For 7 crystals of space group P3m1, the density of states near the Fermi level and Fermi velocity were calculated with LDA, using Elk. The results are gathered in the table below. Before these calculations, the structures had been relaxed with another method, r2SCAN. We should keep in mind that the mean atomic mass is taken from the formula. It is not a calculated result.

```
crystal	mean atomic mass (u)	DOS within 0.2 eV of the Fermi level (states/eV per atom)	mean Fermi velocity (×10⁵ m/s)
TiMoCN	42.46	0.88	2.6
ZrMoCN	53.30	0.75	2.9
HfMoCN	75.11	0.69	3.1
TiMoC	51.94	0.64	2.0
RuPbAsP	103.54	0.59	4.9
IrPbAsP	126.33	0.41	6.6
MoSiC2	37.01	0.32	3.4
```

There is a tendency in the table for the Fermi velocity to be lower where the density of states near the Fermi level is higher. An exception is ZrMoCN. Its density of states near the Fermi level (0.75 states/eV per atom) is higher than that of TiMoC (0.64 states/eV per atom), while its Fermi velocity (2.9 ×10⁵ m/s) is higher than that of TiMoC (2.0 ×10⁵ m/s). On average, the density of states near the Fermi level is 0.77 states/eV per atom for the 3 crystals that contain nitrogen and 0.49 states/eV per atom for the rest. The density of states near the Fermi level ranges from 0.32 states/eV per atom for MoSiC2 to 0.88 states/eV per atom for TiMoCN. A clear trend appears in TiMoCN 0.88 states/eV per atom, ZrMoCN 0.75 states/eV per atom, HfMoCN 0.69 states/eV per atom, where only one element changes down a group: the density of states near the Fermi level decreases from each crystal to the next.